The table below gives the density of states near the Fermi level and work function for 7 films with (001) faces. All numbers come from PBE+rVV10L calculations run in VASP 6.6.1. The crystal structures had been relaxed with PBE before these calculations.

```
crystal        crystal structure    film  DOS within 0.2 eV of the Fermi level (states/eV per atom)  work function (eV)
ZrHf2CN2(001)             I4/mmm   6.9 Å                                                        0.3                2.55
HfN(001)               rock salt   9.1 Å                                                        0.5                2.56
SrSi(001)                   Cmcm  16.2 Å                                                        0.3                2.85
TiN(001)               rock salt   8.5 Å                                                        0.6                2.89
Nb3Mo4(001)                 C2/m  21.3 Å                                                        0.7                3.75
Fe(001)                      bcc   9.9 Å                                                        1.2                3.98
Tc(001)                      fcc   7.7 Å                                                        1.3                4.54
```

Most crystals with a higher density of states near the Fermi level also show a larger work function. This does not have to hold for every pair. One exception can be seen when HfN(001) is compared with SrSi(001). HfN(001) has the higher density of states near the Fermi level, 0.5 states/eV per atom against 0.3 states/eV per atom. But its work function is smaller, 2.56 eV against 2.85 eV. The table spans values of the work function from 2.55 eV to 4.54 eV. The top value is found for Tc(001). The bottom value is found for ZrHf2CN2(001). I split the table into two groups. The 3 crystals that contain nitrogen have a mean work function of 2.67 eV. For the rest, the mean is 3.78 eV.